**On the net spin moment per atom and degree of spin polarisation near the Fermi level of crystals that contain cobalt**

We calculated the net spin moment per atom and degree of spin polarisation near the Fermi level of 19 crystals that contain cobalt with PBE, using SIESTA 5.4.2, and the results are given below. The structures had been relaxed beforehand with PBEsol. The mean atomic mass followed directly from the chemical formula.

| crystal | structure | net moment per atom (μB) | mean atomic mass (u) | degree of spin polarisation (%) |
|---|---|---|---|---|
| FeCoB2 | P2_1/m | 0.27 | 34.1 | 69.86 |
| Fe2CoO3 | I4/mmm | 1.83 | 36.4 | 98.23 |
| MnCoP | P-62m | 0.99 | 48.3 | 34.52 |
| Mn2CoNi | P4/mmm | 2.19 | 56.9 | 44.21 |
| Mn5Co4Ni | P4/mmm | 2.07 | 56.9 | 67.07 |
| Fe3CoNi | Fmm2 | 2.01 | 57.0 | 48.66 |
| Fe3CoNi2 | P3m1 | 1.81 | 57.3 | 63.37 |
| Fe2Co3Ni3 | P-4m2 | 1.51 | 58.1 | 56.32 |
| FeCo2Ni | P4/mmm | 1.61 | 58.1 | 62.96 |
| CoNiCu2 | P3m1 | 0.47 | 61.2 | 35.92 |
| Ba2CoWO6 | Fm-3m | 0.30 | 61.3 | 99.99 |
| YCo5 | P6/mmm | 1.16 | 63.9 | 77.27 |
| Co4Ni3W | P-4m2 | 0.69 | 74.5 | 70.55 |
| Fe3CoNiPt | P4mm | 1.83 | 80.0 | 64.17 |
| CoAg | WC type | 0.88 | 83.4 | 73.15 |
| TlCo2Se2 | I4/mmm | 0.35 | 96.0 | 25.41 |
| Fe3CoAu2 | P3m1 | 1.66 | 103.4 | 73.36 |
| CoPtMo6 | Pm-3 | 0.23 | 103.7 | 21.90 |
| CoNi2Pt2 | Imm2 | 0.79 | 113.3 | 67.76 |

Of all entries, the degree of spin polarisation near the Fermi level was highest for Ba2CoWO6 (99.99 %) and lowest for CoPtMo6 (21.90 %). The net spin moment per atom and the degree of spin polarisation near the Fermi level did not appear to be related in any clear way here. Fe2CoO3 (1.83 μB) and Fe3CoNi2 (1.81 μB) were close in net spin moment per atom but far apart in degree of spin polarisation near the Fermi level, at 98.23 % and 63.37 %.